**Computed surface energy and band gap for a set of films that contain aluminium**

This table collects the surface energy and band gap of 8 films that contain aluminium. The values come from PBEsol calculations carried out in GPAW 26.7.0.

| crystal | crystal structure | film | surface energy (J/m²) | band gap (eV) |
|---|---|---|---|---|
| NaLiAl2Se4(100) | C222_1 | 9.1 Å | 0.92 | 1.2 |
| AlCo2Pt(100) | I4/mmm | 9.1 Å | 2.39 | 0.0 |
| AlBAsN(11-20) | R3m | 9.8 Å | 1.19 | 0.6 |
| Al2GaAs3(11-20) | P3m1 | 10.1 Å | 0.77 | 0.7 |
| MnAl2Cu(110) | P4/mmm | 4.0 Å | 1.70 | 0.0 |
| TiAl6Ni(010) | C2/m | 9.8 Å | 1.45 | 0.0 |
| AlCoRh(11-20) | P3m1 | 4.0 Å | 2.22 | 0.0 |
| Al3GaS6(010) | Cm | 5.4 Å | 0.44 | 1.7 |

Where the band gap is larger, the surface energy is mostly lower. The trend does not hold for NaLiAl2Se4(100) against Al2GaAs3(11-20). Although NaLiAl2Se4(100) has a larger band gap, 1.2 eV compared with 0.7 eV, its surface energy of 0.92 J/m² is higher than the 0.77 J/m² of Al2GaAs3(11-20).